The table lists the substitution energy, change in volume per atom and distance to the site's neighbours of 8 tin-doped crystals, calculated with PET-OMat-S in UPET 0.3.1.

| crystal | crystal structure | defect | substitution energy (eV) | change in volume (%) | mean distance to neighbours (Å) |
|---|---|---|---|---|---|
| GaInSbAs | P3m1 | Sn-doped, cell of 36 atoms | 0.551 | 0.0 | 2.68 |
| HfO2 | P4_2/nmc | Sn-doped, cell of 24 atoms | 6.134 | 0.7 | 2.27 |
| GaAlAs2 | Pmn2_1 | Sn-doped, cell of 32 atoms | 1.194 | 1.8 | 2.65 |
| NiSi | P2_13 | Sn-doped, cell of 32 atoms | 1.451 | 2.9 | 2.58 |
| PtSi | Pnma | Sn-doped, cell of 32 atoms | 3.477 | 3.1 | 2.85 |
| AgP2 | P2_1/c | Sn-doped, cell of 24 atoms | 0.414 | 3.2 | 2.71 |
| Zn2SiO4 | I-42d | Sn-doped, cell of 28 atoms | 4.520 | 4.4 | 1.97 |
| SiO2 | P4_32_12 | Sn-doped, cell of 24 atoms | 4.661 | 5.3 | 1.94 |

A larger distance to the site's neighbours tends to go with a lower substitution energy, although not in every case. Take Sn-doped PtSi and Sn-doped GaInSbAs. The distance to the site's neighbours of Sn-doped PtSi is larger, 2.85 Å against 2.68 Å, but its substitution energy, 3.477 eV, is higher than that of Sn-doped GaInSbAs, 0.551 eV. Among the crystals listed, Sn-doped PtSi has the largest distance to the site's neighbours, at 2.85 Å, and Sn-doped SiO2 the smallest distance to the site's neighbours, at 1.94 Å.

Defect energies are stated for neutral defects, with atoms exchanged against the pure elements.